# Ionisation energy and band gap of films that contain hydrogen

For 15 films that contain hydrogen, we calculated the ionisation energy and band gap with PBE, using VASP 6.6.1. The results are collected in the table below. All structures were first relaxed with PBEsol and then used as they were.

| crystal | crystal structure | film | ionisation energy (eV) | band gap (eV) |
|---|---|---|---|---|
| Y2H2C(11-20) | P-3m1 | 7.3 Å | 2.403 | 0.1 |
| Sr2PH(11-20) | P3m1 | 6.6 Å | 3.164 | 1.1 |
| BaAlSiH(11-20) | P3m1 | 10.8 Å | 3.706 | 0.5 |
| Si2Ge2H(010) | – | 13 Å, H-capped, H at the surface | 4.381 | 0.5 |
| Na2HCl(11-20) | R-3m | 5.6 Å | 4.600 | 3.0 |
| BaHCl(100) | – | 9 Å, Ba at the surface | 4.813 | 3.6 |
| CaHF(110) | half-Heusler | 11.5 Å | 4.862 | 3.9 |
| BaPbH2Cl2(100) | – | 9 Å, Pb at the surface | 4.949 | 2.2 |
| Mg3H2I2Cl2(100) | – | 7 Å, I at the surface | 5.634 | 2.5 |
| AgHF2(11-20) | R-3m | 9.3 Å | 5.773 | 1.8 |
| InHO2(100) | Pmn2_1 | 4.9 Å | 6.058 | 1.6 |
| AlH3(11-20) | R-3c | 6.6 Å | 6.284 | 2.3 |
| AlHO2(010) | Pnma | 5.7 Å | 7.196 | 4.4 |
| Mg3H2Cl4(100) | – | 7 Å, Cl at the surface | 7.414 | 4.5 |
| Li3Al3H2F10(110) | – | 9 Å, H at the surface | 7.595 | 5.7 |

- In most cases, the crystal with the larger band gap also has the higher ionisation energy.
- An example that does not fit is Na2HCl(11-20), whose band gap (3.0 eV) is larger than that of InHO2(100) (1.6 eV), although its ionisation energy (4.600 eV) is lower than that of InHO2(100) (6.058 eV).
- A further exception is BaHCl(100) compared with AgHF2(11-20). The band gap of BaHCl(100) is larger (3.6 eV versus 1.8 eV), while its ionisation energy is lower (4.813 eV versus 5.773 eV).
- For the 3 entries that contain fluorine, the band gap averages 3.8 eV. The remaining entries average 2.2 eV.